## Values of minimum optical phonon frequency and density in crystals of space group P2/m

For 11 crystals of space group P2/m I have put together the minimum optical phonon frequency and density below. None of these numbers are measured. They come from PBEsol calculations run in VASP 6.6.1. The mean atomic mass is not a result of the calculations. It follows directly from the formula.

```
crystal     min. optical phonon at Γ (cm⁻¹)  density (g/cm³)  mean atomic mass (u)
TiTaMo2                               139.1             11.0                   105
NaLiO4                                 94.8              2.4                    16
FeNiPd2                                74.2             10.5                    82
Al2CuRh                               121.5              6.8                    55
HfVMo2                                124.9             11.0                   105
TaNbMo2                               148.7             11.8                   116
AlAg                                   67.8              6.9                    67
NbMo3                                 180.3             10.0                    95
TiNb2Re                               147.5             10.8                   105
Al2CoCu                               121.7              5.9                    44
ScIn3Cu4O8                             30.8              6.0                    48
```

The mean atomic mass and the minimum optical phonon frequency mostly move together in this table, with a higher mean atomic mass usually meaning a higher minimum optical phonon frequency. The tendency does not hold for FeNiPd2 and Al2CoCu. Although FeNiPd2 has a higher mean atomic mass (82 u against 44 u), its minimum optical phonon frequency (74.2 cm⁻¹) is lower than that of Al2CoCu (121.7 cm⁻¹). Among the 3 crystals that contain niobium, the minimum optical phonon frequency averages 158.8 cm⁻¹, while the other crystals average 96.8 cm⁻¹.